**Crystals that contain potassium and their band gap and electronic permittivity**

Calculations with VASP 6.6.1 at the LDA level furnish the band gap and electronic permittivity of the 7 crystals that contain potassium collected in the following table. The geometries used here are those obtained from an earlier relaxation with PBEsol. It should be borne in mind that the mean atomic mass follows from the formula rather than from the calculations.

```json
[
  {"crystal": "CsKPdF6 (F-43m)", "mean atomic mass (u)": 43.6, "band gap (eV)": 2.2, "electronic relative permittivity": 2.361},
  {"crystal": "KCl (rock salt)", "mean atomic mass (u)": 37.3, "band gap (eV)": 4.8, "electronic relative permittivity": 2.422},
  {"crystal": "K4BrCl3 (Pm-3m)", "mean atomic mass (u)": 42.8, "band gap (eV)": 4.6, "electronic relative permittivity": 2.481},
  {"crystal": "K2BrCl (P4/mmm)", "mean atomic mass (u)": 48.4, "band gap (eV)": 4.4, "electronic relative permittivity": 2.538},
  {"crystal": "K4Br3Cl (Pm-3m)", "mean atomic mass (u)": 53.9, "band gap (eV)": 4.2, "electronic relative permittivity": 2.597},
  {"crystal": "KBr (rock salt)", "mean atomic mass (u)": 59.5, "band gap (eV)": 4.1, "electronic relative permittivity": 2.659},
  {"crystal": "K4Br3Cl (Im-3m)", "mean atomic mass (u)": 53.9, "band gap (eV)": 3.9, "electronic relative permittivity": 2.942}
]
```

The extremes of electronic permittivity are found in K4Br3Cl (Im-3m) (2.942) and CsKPdF6 (2.361). There is a general tendency for the electronic permittivity to be higher in those crystals whose mean atomic mass is higher. Compare CsKPdF6 with KCl. With 43.6 u against 37.3 u, CsKPdF6 has a higher mean atomic mass, yet its electronic permittivity of 2.361 is lower than the 2.422 of KCl.